**Table of maximum shift of a host atom and defect formation energy for silicon interstitials**

The table lists the maximum shift of a host atom and defect formation energy of 10 silicon interstitials, as calculated with PBEsol in GPAW.

| crystal | crystal structure | defect | max. shift of a host atom (Å) | defect formation energy (eV) |
|---|---|---|---|---|
| HfSi | Pnma | Si interstitial, cell of 33 atoms | 0.32 | 4.34 |
| Si4Ge | Imm2 | Si interstitial, cell of 31 atoms | 0.13 | 3.32 |
| Si5Ge | Imm2 | Si interstitial, cell of 31 atoms | 0.17 | 3.30 |
| Si9Ge | Cm | Si interstitial, cell of 31 atoms | 0.18 | 3.28 |
| SiGe | Cm | Si interstitial, cell of 37 atoms | 0.19 | 3.24 |
| Si15Ge | Amm2 | Si interstitial, cell of 33 atoms | 0.16 | 3.18 |
| Si2Ge | P-3m1 | Si interstitial, cell of 25 atoms | 2.40 | 3.03 |
| Si5GeSn2 | P-42m | Si interstitial, cell of 33 atoms | 0.06 | 2.89 |
| WSiC2 | P6_3mc | Si interstitial, cell of 33 atoms | 0.19 | 1.10 |
| Si3Ge2C | P3m1 | Si interstitial, cell of 25 atoms | 1.50 | 0.46 |

The maximum shift of a host atom shows no clear dependence on the defect formation energy among these crystals. The maximum shift of a host atom ranges from 0.06 Å for the Si interstitial in Si5GeSn2 to 2.40 Å for the Si interstitial in Si2Ge.

All defects are taken as neutral. Their energies are given for atoms exchanged with the pure elements.